Calculated formation energy, density, mean nearest-neighbour distance and band gap for crystals of space group C2 that contain oxygen

This log entry collects the formation energy, density, mean nearest-neighbour distance and band gap of 10 crystals of space group C2 that contain oxygen, calculated at the PBEsol level in VASP.

```
crystal       formation energy (eV/atom)  density (g/cm³)  mean nearest-neighbour distance (Å)  band gap (eV)
La2TaNbO8                         −3.297              7.0                                1.982           3.67
Nb2ZnCdO7                         −2.202              5.0                                1.901           3.12
ScInCu2W4O16                      −2.082              7.8                                1.897           0.82
V2Pb3O8                           −1.959              7.3                                1.879           2.71
HfV2O6                            −2.637              3.4                                1.785           0.00
LaScSi2O7                         −3.274              4.2                                1.738           4.70
HfCdSi2O7                         −2.798              5.7                                1.723           3.65
Si3TeO8                           −2.371              3.0                                1.649           3.84
HfTiSi6O16                        −2.944              2.6                                1.641           4.49
FeCuP2O7                          −1.784              4.1                                1.621           0.00
```

Crystals with a higher formation energy tend to have a smaller band gap, though not in every case. Compared with HfV2O6, V2Pb3O8 has a higher formation energy, −1.959 eV/atom against −2.637 eV/atom, and nevertheless a larger band gap, 2.71 eV against 0.00 eV. Averaged over the 4 crystals that contain silicon, the band gap is 4.17 eV. The remaining crystals average 1.72 eV.